# Crystals with the rock-salt structure, calculated Fermi velocities

The table lists Fermi velocities for 10 crystals with the rock-salt structure, calculated with PBE in Elk 10.4.9. Structural relaxation used a different method, LDA. The column of mean atomic mass follows directly from each formula.

```
crystal  mean atomic mass (u)  mean Fermi velocity (×10⁵ m/s)
TaC                     96.48                            9.78
ZrGe                    81.93                            4.78
ZrSi                    59.65                            4.58
CdTe                   120.00                            5.91
TiN                     30.94                            7.40
ZrN                     52.62                           10.74
CrN                     33.00                            2.74
HfN                     96.25                           11.20
NbC                     52.46                            8.27
HfB                     94.65                            7.03
```

No clear link between Fermi velocity and mean atomic mass appears here. The highest Fermi velocity belongs to HfN (11.20 ×10⁵ m/s), the lowest to CrN (2.74 ×10⁵ m/s).